This table lists the c-axis product of resistivity and mean free path and formation energy of 6 crystals that contain titanium, as calculated with LDA in VASP. No calculation is involved in the mean atomic mass, which is taken from the formula.

| crystal | c-axis product of resistivity and mean free path (×10⁻¹⁶ Ω m²) | formation energy (eV/atom) | mean atomic mass (u) |
|---|---|---|---|
| TiAl2Ag (P3m1) | 13.96 | −0.0667 | 52 |
| TiCu (P4/mmm) | 7.68 | −0.0698 | 56 |
| TiAl2Rh (P3m1) | 12.52 | −0.3895 | 51 |
| TiAl2Ni (P4/mmm) | 13.68 | −0.5885 | 40 |
| TiAl2Pt (P4/mmm) | 17.89 | −0.7268 | 74 |
| HfTiC2 (R-3m) | 23.12 | −0.9391 | 63 |

With 23.12 ×10⁻¹⁶ Ω m², HfTiC2 has the largest c-axis product of resistivity and mean free path listed, while TiCu has the smallest at 7.68 ×10⁻¹⁶ Ω m². Where the formation energy is higher, the c-axis product of resistivity and mean free path tends to be smaller. Compared with TiAl2Rh, TiAl2Ag has the higher formation energy (−0.0667 eV/atom against −0.3895 eV/atom), yet its c-axis product of resistivity and mean free path, at 13.96 ×10⁻¹⁶ Ω m² against 12.52 ×10⁻¹⁶ Ω m², is larger.